Calculated density, volume per atom and maximum zone-centre phonon frequency without LO shift for crystals of two elements

We calculated the density, volume per atom and maximum zone-centre phonon frequency without LO shift for 13 crystals of two elements, using EAM in LAMMPS, and collected the results in the table that follows. The mean atomic mass isn't a result of the calculations. It follows directly from the formula.

| crystal | structure | density (g/cm³) | volume per atom (Å³) | mean atomic mass (u) | max. phonon at Γ, no LO shift (cm⁻¹) |
|---|---|---|---|---|---|
| AgPd3 | I4/mmm | 11.7 | 15.2 | 107 | 205.99 |
| TiW | CsCl type | 11.6 | 16.6 | 116 | 251.41 |
| AuPb4 | Ccce | 11.4 | 29.8 | 205 | 97.30 |
| Ni7Au | Fm-3m | 10.8 | 11.6 | 76 | 289.64 |
| FePd | CsCl type | 10.2 | 13.1 | 81 | 226.39 |
| Ni3Pd2 | R-3m | 10.1 | 12.8 | 78 | 270.06 |
| FePd | P-3m1 | 10.0 | 13.4 | 81 | 250.79 |
| Co5Pd2 | C2/m | 9.7 | 12.4 | 73 | 281.46 |
| Ni7Pd | Fm-3m | 9.4 | 11.5 | 65 | 313.97 |
| FeNi7 | Cmmm | 8.8 | 11.0 | 58 | 318.12 |
| FeNi2 | CdI2 type | 8.6 | 11.1 | 58 | 267.27 |
| CoCu3 | Fm-3m | 8.5 | 12.2 | 62 | 237.64 |
| NiCu | CsCl type | 8.4 | 12.1 | 61 | 235.99 |

FeNi7 comes out with the highest maximum zone-centre phonon frequency without LO shift in the table, 318.12 cm⁻¹, while AuPb4 has the lowest, 97.30 cm⁻¹. Looking across the table, a higher maximum zone-centre phonon frequency without LO shift tends to come with a smaller volume per atom. An exception is TiW: its maximum zone-centre phonon frequency without LO shift is higher than that of FePd (CsCl type) (251.41 cm⁻¹ against 226.39 cm⁻¹), yet its volume per atom is larger (16.6 Å³ against 13.1 Å³). The mean maximum zone-centre phonon frequency without LO shift is 282.51 cm⁻¹ for the 6 crystals that contain nickel and 221.57 cm⁻¹ for all the rest.